# Crystals that contain silicon: calculated effective hole mass and formation energy

For 16 crystals that contain silicon, the effective hole mass and formation energy given below were obtained from PBEsol calculations performed in GPAW 26.7.0.

```
crystal        structure  hole mass (mₑ)  formation energy (eV/atom)
Si2CO6                C2             2.7                      -2.150
HfSiCO6               P1             2.6                      -2.364
Cs2SiCl2F4        I4/mmm             2.0                      -2.662
SiO2            P4_12_12             1.8                      -2.769
Hf2SiGeO8           Cmmm             1.7                      -2.756
ZrSiO4              P2_1             1.7                      -2.953
ZrHfSi2Ge4O16       C2/m             1.7                      -2.350
HfSiGe2O8           C2/m             1.6                      -2.363
TiSiC2               R3m             1.4                      -0.066
Mg2Zn2SiGeO8        Imm2             1.2                      -2.180
Si7GeC8             P3m1             0.6                      -0.163
Si4PbC5              I-4             0.5                       0.132
Si9C                 I-4             0.3                       0.055
MgCdSi2As4           I-4             0.2                      -0.192
Si5Ge6Sn              C2             0.1                       0.041
Cd4SiGe3As4P4         P1             0.1                      -0.093
```

A higher formation energy generally goes with a smaller effective hole mass in this set. The tendency does not hold for Si2CO6 relative to Hf2SiGeO8: with -2.150 eV/atom against -2.756 eV/atom, Si2CO6 has the higher formation energy, but its effective hole mass of 2.7 mₑ is larger than that of Hf2SiGeO8, 1.7 mₑ. For Si2CO6 and Mg2Zn2SiGeO8, the formation energy is almost the same (-2.150 eV/atom versus -2.180 eV/atom), whereas the effective hole mass differs distinctly (2.7 mₑ versus 1.2 mₑ). The calculations say nothing about whether all of these crystals can be made, and some of them exist only on paper.